## Exercise: mean nearest-neighbour distance, minimum direct gap and density for a set of crystals of space group R-3 that contain fluorine

Consider the following 9 crystals of space group R-3 that contain fluorine. Their mean nearest-neighbour distance, minimum direct gap and density were calculated using VASP 6.6.1 at the PBEsol level, and the results are given in the table. We should add that the mean atomic mass comes from the formula of each crystal rather than from the calculations.

```
crystal  mean nearest-neighbour distance (Å)  minimum direct gap (eV)  density (g/cm³)  mean atomic mass (u)
LiTaF3                                  1.96                    0.415            7.707                  49.0
ZnPdF6                                  1.93                    1.624            4.878                  35.7
CdPdF6                                  1.96                    1.811            5.093                  41.6
CaPdF6                                  1.96                    2.140            3.775                  32.6
NaBiF6                                  2.05                    3.082            4.360                  43.2
CsBrF6                                  2.04                    4.026            3.756                  40.9
CsSbF6                                  2.06                    5.153            4.186                  46.1
RbAsF6                                  1.91                    5.207            3.696                  34.3
LiTaF6                                  1.92                    6.280            4.262                  37.7
```

Of all the crystals listed, LiTaF6 has the largest minimum direct gap (6.280 eV) and LiTaF3 the smallest (0.415 eV). The minimum direct gap and the density broadly move in opposite directions: the crystals with a larger minimum direct gap are, for the most part, those with a lower density. This does not hold for every pair. Although the minimum direct gap of LiTaF6 (6.280 eV) is larger than that of CsBrF6 (4.026 eV), the density of LiTaF6 is higher: 4.262 g/cm³ against 3.756 g/cm³. If we group together the 3 crystals that contain palladium, their minimum direct gaps average 1.858 eV. The other crystals average 4.027 eV.